## Table: shear modulus, volume per atom and Debye temperature for crystals that contain sulfur

This table holds the shear modulus, volume per atom and Debye temperature for 20 crystals that contain sulfur. None of it is measured: the numbers were computed with PET-OMat-S, using UPET.

| crystal | structure | shear modulus (GPa) | volume per atom (Å³) | elastic Debye temperature (K) |
|---|---|---|---|---|
| V2SeS | P-6m2 | 85.67 | 14.50 | 504.21 |
| TiHS2 | Cmcm | 31.76 | 15.34 | 431.69 |
| Co2NiSn2S2 | C2/m | 46.19 | 16.01 | 336.26 |
| GaCo4AuS8 | F-43m | 53.10 | 16.31 | 406.13 |
| ScMn3S4 | Pm-3m | 43.75 | 17.11 | 418.80 |
| AlGaS3 | R3c | 37.74 | 18.11 | 414.41 |
| GaCuS2 | I-42d | 35.27 | 19.11 | 356.63 |
| Zn5TeSeS3 | Imm2 | 28.63 | 22.60 | 292.32 |
| Zn3TeS2 | P3m1 | 26.88 | 23.18 | 280.68 |
| InCd2CuS4 | I-42m | 21.27 | 23.84 | 248.93 |
| Mg3Zn3Se4S2 | P-4m2 | 21.88 | 24.01 | 279.50 |
| LiIn2AgS4 | I-4 | 16.98 | 24.27 | 235.50 |
| MnCd3S4 | Amm2 | 16.01 | 25.04 | 220.89 |
| In2CuAgSe2S2 | C2 | 18.10 | 25.16 | 214.28 |
| Sn4Se3S5 | Cm | 24.26 | 25.59 | 253.50 |
| Cd3CoSe3S | Amm2 | 17.34 | 26.60 | 204.64 |
| CdAg2PbTeS3 | Cm | 12.25 | 28.11 | 163.17 |
| CdHgSeS | Ima2 | 15.52 | 28.42 | 173.61 |
| Cd5Te2S3 | R3m | 14.51 | 30.01 | 182.49 |
| Cd3TeSeS | Imm2 | 15.18 | 30.60 | 182.55 |

The largest volume per atom belongs to Cd3TeSeS, with 30.60 Å³, and the smallest volume per atom to V2SeS, with 14.50 Å³. If you sort by volume per atom, you will see the Debye temperature fall as the volume per atom rises for most of the crystals, though not for every one.

Take AlGaS3 (volume per atom 18.11 Å³, Debye temperature 414.41 K) and Co2NiSn2S2 (volume per atom 16.01 Å³, Debye temperature 336.26 K). The first has the larger volume per atom, but its Debye temperature is higher, which goes against the trend. Cd3TeSeS and CdAg2PbTeS3 are another exception: Cd3TeSeS has the larger volume per atom (30.60 Å³ against 28.11 Å³), yet its Debye temperature is higher (182.55 K against 163.17 K).